This table lists the mean nearest-neighbour distance, formation energy and net spin moment per atom of 9 crystals of space group I4/m. All values were calculated with r2SCAN in VASP 6.6.1.

```
crystal    mean nearest-neighbour distance (Å)  formation energy (eV/atom)  net moment per atom (μB)
Sr2NbRuO6                               2.1186                     -2.7371                       0.1
Sr2NiWO6                                2.0735                     -2.6589                       0.2
Sr2TiRuO6                               2.1056                     -2.8065                       0.2
Sr2NiSeO6                               1.9926                     -1.9332                       0.2
Sr2NiTeO6                               2.0706                     -2.1879                       0.2
Sr2RuSnO6                               2.1158                     -2.2549                       0.2
CoNi2Pt12                               2.7102                     -0.0677                       0.6
Ag4Mo                                   2.9021                      0.4783                       0.6
CrHO2                                   1.4350                     -1.8438                       0.8
```

A rough rule holds in this set. A higher formation energy tends to come with a larger net spin moment per atom. Treat it as a tendency only. Not every pair follows the trend. For Ag4Mo the formation energy is 0.4783 eV/atom and the net spin moment per atom is 0.6 μB. For CrHO2 they are -1.8438 eV/atom and 0.8 μB. So Ag4Mo has the higher formation energy, but its net spin moment per atom is smaller. Which crystal has the highest formation energy? It is Ag4Mo, at 0.4783 eV/atom. The lowest belongs to Sr2TiRuO6, at -2.8065 eV/atom. Look at the 6 crystals that contain strontium. On average their formation energy is -2.4297 eV/atom. For all the others it is -0.4777 eV/atom. Some of these crystals exist only on paper. Calculations like these do not settle whether they can be made.